## Calculated electron–phonon coupling constants of crystals that contain lanthanum

r2SCAN calculations in the unnamed plane-wave code give the electron–phonon coupling constants of the 18 crystals that contain lanthanum listed here. The mean atomic mass needs no calculation beyond the formula.

\begin{tabular}{lrrr}
\hline
crystal & structure & mean atomic mass (u) & electron–phonon coupling λ \\
\hline
LaPd3 & Cu3Au type & 115 & 0.123 \\
LaAlSi & P-6m2 & 65 & 0.204 \\
LaCo2Ge2 & I4/mmm & 80 & 0.232 \\
LaRu2Ge2 & I4/mmm & 97 & 0.253 \\
LaTe & NiAs type & 133 & 0.283 \\
La3Sb2S & P-3m1 & 115 & 0.291 \\
LaNi2 & cubic Laves & 85 & 0.364 \\
LaCu2 & P6/mmm & 89 & 0.458 \\
LaPt5 & P6/mmm & 186 & 0.462 \\
LaSi2 & I4\_1/amd & 65 & 0.470 \\
LaCu5 & P6/mmm & 76 & 0.504 \\
La3YO & Pm-3m & 104 & 0.527 \\
LaZn5 & P6/mmm & 78 & 0.546 \\
La2InSi & Amm2 & 105 & 0.558 \\
LaIn3 & Cu3Au type & 121 & 0.594 \\
LaMg & CsCl type & 82 & 0.629 \\
La3ScN & Pm-3m & 95 & 0.671 \\
LaRh3B2 & P6/mmm & 78 & 0.882 \\
\hline
\end{tabular}

At 0.882, the electron–phonon coupling constant of LaRh3B2 is the largest in the table. At 0.123, that of LaPd3 is the smallest. Sorting by electron–phonon coupling constant leaves the mean atomic mass without any clear pattern. Similar electron–phonon coupling constant does not mean similar mean atomic mass: LaCu2 and LaPt5 have 0.458 and 0.462, but 89 u and 186 u.